## Young's modulus and elastic constant C44 across crystals that contain niobium

The rows hold 12 crystals that contain niobium. Their Young's modulus and elastic constant C44 are calculated values, obtained with PET-MAD-S 1.6 in UPET 0.3.1. The mean atomic mass is not a calculated result. It follows from the formula.

```
crystal                    Young's modulus (GPa)  C44 (GPa)  mean atomic mass (u)
TiNb2MoN4 (P3m1)                          439.51      198.9                  48.2
TaNbP2 (P-6m2)                            279.84      167.2                  84.0
Ti3Nb3Al2C4 (P3m1)                        322.10      152.6                  43.7
BaNbO3 (cubic perovskite)                 238.45       81.8                  55.6
ZrHf3Nb2N6 (P3m1)                         289.36      168.5                  74.7
TiTa2NbC4 (R3m)                           386.07      202.2                  68.8
Nb6AlPb (Pm-3)                            160.88       57.3                  99.0
HfNb4C2N3 (R-3m)                          315.52      161.4                  61.6
Hf2Nb2C3N (R3m)                           399.77      183.8                  74.1
Nb3Mo (Fm-3m)                              82.60       24.0                  93.7
NbGaN2 (P3m1)                             222.03       60.3                  47.7
NbMo3N4 (P-6m2)                           409.04      193.7                  54.6
```

Where the elastic constant C44 is higher, the Young's modulus is mostly higher too. One exception is TaNbP2. Its elastic constant C44 is higher than that of Ti3Nb3Al2C4, 167.2 GPa against 152.6 GPa. Yet its Young's modulus is lower, 279.84 GPa against 322.10 GPa.